## Computed values for point defects in crystals that contain aluminium: density of states near the Fermi level, distance to the site's neighbours and change in volume per atom

The table summarizes BEEF-vdW results from VASP for the density of states near the Fermi level, distance to the site's neighbours and change in volume per atom of 9 point defects in crystals that contain aluminium.

```
crystal   crystal structure                      defect  DOS within 0.4 eV of the Fermi level (states/eV per atom)  mean distance to neighbours (Å)  change in volume (%)
AlPt2                  Pnma                    12.5% Pd                                                      0.369                             2.83                 -0.18
NbAlCo2             Heusler  Fe-doped, cell of 32 atoms                                                      0.427                             2.58                 -0.14
Al3Cu2                P-3m1  Ga-doped, cell of 30 atoms                                                      0.290                             2.54                  0.42
AlRh              CsCl type  Pt-doped, cell of 32 atoms                                                      0.416                             2.64                  0.54
AlCo2Si2              P-3m1  Ge-doped, cell of 45 atoms                                                      0.358                             2.61                  0.59
AlRu              CsCl type                     3.7% As                                                      0.762                             2.74                  0.63
MnAlCo2             Heusler  Ir-doped, cell of 32 atoms                                                      0.747                             2.54                  1.48
AlNi7                 Fm-3m  Cd-doped, cell of 32 atoms                                                      1.299                             2.60                  2.02
Al                      fcc  Sb-doped, cell of 36 atoms                                                      0.399                             2.96                  2.22
```

Compare Ge-doped AlCo2Si2 (distance to the site's neighbours 2.61 Å, change in volume per atom 0.59 %) with Cd-doped AlNi7 (distance to the site's neighbours 2.60 Å, change in volume per atom 2.02 %): nearly equal in distance to the site's neighbours, yet clearly apart in change in volume per atom. No obvious connection between the distance to the site's neighbours and the change in volume per atom emerges from these values. The mean distance to the site's neighbours is 2.58 Å among the 3 crystals that contain cobalt and 2.72 Å among the rest.